Table of elastic constant C44, elastic constant C12 and mean nearest-neighbour distance for crystals of space group P-3m1

For 15 crystals of space group P-3m1 I calculated the elastic constant C44, elastic constant C12 and mean nearest-neighbour distance with rVV10, running the calculations in the unnamed plane-wave code. The results are in the table that follows.

```
crystal	C44 (GPa)	C12 (GPa)	mean nearest-neighbour distance (Å)
NbSn3S8	8.3	39	2.5625
ZrSn3Se8	8.8	27	2.7657
Hf3NbS8	11.3	25	2.5358
In2GeBi2Te7	11.5	27	3.0557
ZrTeSe	12.1	20	2.8116
Hf3MoS8	12.2	29	2.5394
In2Ge2Te5	12.4	28	2.9816
Ta3NbS8	13.8	34	2.4976
WMoS4	14.1	54	2.4377
Sc2Ge2Se3S2	15.9	29	2.7151
Sc2Ge2Te5	17.0	20	2.9566
FeH2O2	25.8	37	1.2114
BiTe	26.2	20	3.1561
MgH2O2	26.8	47	1.1994
Ge2Sb2Se5	29.0	24	2.8542
```

If I take the 5 crystals that contain tellurium, their elastic constants C12 average 23 GPa. For the rest of the table the average is 34 GPa. Crystals with a higher elastic constant C12 mostly have a smaller mean nearest-neighbour distance. The tendency does not hold for In2GeBi2Te7 and ZrTeSe. The elastic constant C12 of In2GeBi2Te7 is 27 GPa and that of ZrTeSe is 20 GPa, but the mean nearest-neighbour distance of In2GeBi2Te7, 3.0557 Å, is larger than the 2.8116 Å of ZrTeSe.